### Fermi velocity and density of states near the Fermi level of crystals with the fcc structure

The 9 crystals with the fcc structure in the following table were each treated with revPBE in FLEUR, and the table shows the calculated Fermi velocity and density of states near the Fermi level. Structural relaxation was done beforehand, with PBE.

```
crystal  mean Fermi velocity (×10⁵ m/s)  DOS within 0.2 eV of the Fermi level (states/eV per atom)
Cu                                 10.8                                                      0.308
Ag                                 13.9                                                      0.274
Fe                                  3.8                                                      1.426
Nb                                  4.9                                                      1.527
Al                                 14.3                                                      0.410
Co                                  3.8                                                      1.163
Pd                                  2.8                                                      2.236
W                                   4.6                                                      1.298
In                                 13.9                                                      0.479
```

The highest density of states near the Fermi level here is that of Pd, 2.236 states/eV per atom, and the lowest is found for Ag, 0.274 states/eV per atom. On the whole, the density of states near the Fermi level is lower where the Fermi velocity is higher. Compare Nb with Co: Nb has the higher Fermi velocity (4.9 ×10⁵ m/s against 3.8 ×10⁵ m/s) but the higher density of states near the Fermi level (1.527 states/eV per atom against 1.163 states/eV per atom).